For 11 crystals that contain tin, the band gaps listed here come from calculations with HSE06, carried out in VASP 6.6.1. Before these calculations, the crystal structures had been relaxed with a different method, LDA. Unlike the other columns, the mean atomic mass needs no calculation of this kind, since it comes straight from the formula.

```
crystal     structure  mean atomic mass (u)  band gap (eV)
Ba6SnPbO2      P4/mmm                 118.2          0.000
Ba6PtSnO2      P4/mmm                 117.0          0.000
Ge2SnTe2Se       P3m1                  99.7          0.452
SiSn             Imm2                  73.4          0.263
SrTiSnPbO6        I-4                  55.7          4.228
SnO2            Fd-3m                  50.2          3.669
SnO2         P4_2/nmc                  50.2          2.616
Ge3Sn3N8           Pm                  49.0          2.256
Si5Sn            C2/m                  43.2          0.585
Si3SnO8          Cmmm                  27.6          5.733
Li8SnO6        P6_3cm                  18.0          4.251
```

The 7 crystals in the table that contain oxygen have a mean band gap of 2.928 eV, compared with 0.889 eV for the rest. Broadly speaking, a higher mean atomic mass goes hand in hand with a smaller band gap in this table. The trend does not always hold. SrTiSnPbO6 has a higher mean atomic mass than Si5Sn (55.7 u against 43.2 u), yet its band gap is larger: 4.228 eV compared with 0.585 eV.